# Calculated change in volume per atom and substitution energy of antimony-doped crystals

This table gives calculated values of the change in volume per atom and substitution energy for 17 antimony-doped crystals, with every calculation done in GPAW at the r2SCAN level.

```
crystal,crystal structure,defect,change in volume (%),substitution energy (eV)
Co2NiS4,spinel,"Sb-doped, cell of 28 atoms",5.6,2.127
Ge2SiN4,I-42d,"Sb-doped, cell of 28 atoms",3.3,3.548
Li2CdPd,Heusler,"Sb-doped, cell of 32 atoms",3.1,-0.206
SiGe7,Pmn2_1,"Sb-doped, cell of 32 atoms",2.7,0.753
Cr3Si,Pm-3n,"Sb-doped, cell of 32 atoms",2.4,2.562
ZrSiS,P4/nmm,"Sb-doped, cell of 24 atoms",2.3,1.279
Si7Ge,R-3m,"Sb-doped, cell of 32 atoms",2.3,0.275
SiGe2C3,Cm,"Sb-doped, cell of 36 atoms",1.8,2.300
SiGe2,I-4m2,"Sb-doped, cell of 30 atoms",1.8,1.065
Si3Ge2,R-3m,"Sb-doped, cell of 30 atoms",1.5,1.168
Nb3Ge,Pm-3n,"Sb-doped, cell of 32 atoms",1.1,-0.022
Cd2TeSe,P3m1,"Sb-doped, cell of 36 atoms",0.9,2.140
Hf2Sn2TeS7,Cm,"Sb-doped, cell of 24 atoms",0.6,4.407
SiGe6Sn,P3m1,"Sb-doped, cell of 32 atoms",0.4,0.540
ZrSnSe2S2,Cc,"Sb-doped, cell of 24 atoms",0.3,0.617
Si3GeSnC3,P3m1,"Sb-doped, cell of 32 atoms",0.1,1.671
YPtBi,half-Heusler,"Sb-doped, cell of 24 atoms",-0.7,-0.546
```

The change in volume per atom ranges from -0.7 % for Sb-doped YPtBi, which has the smallest change in volume per atom, up to 5.6 % for Sb-doped Co2NiS4, which has the largest change in volume per atom. Comparing the change in volume per atom with the substitution energy, no clear relation between the two can be seen for these crystals. The defects are taken to be neutral, and their energies are given for atoms exchanged with the pure elements.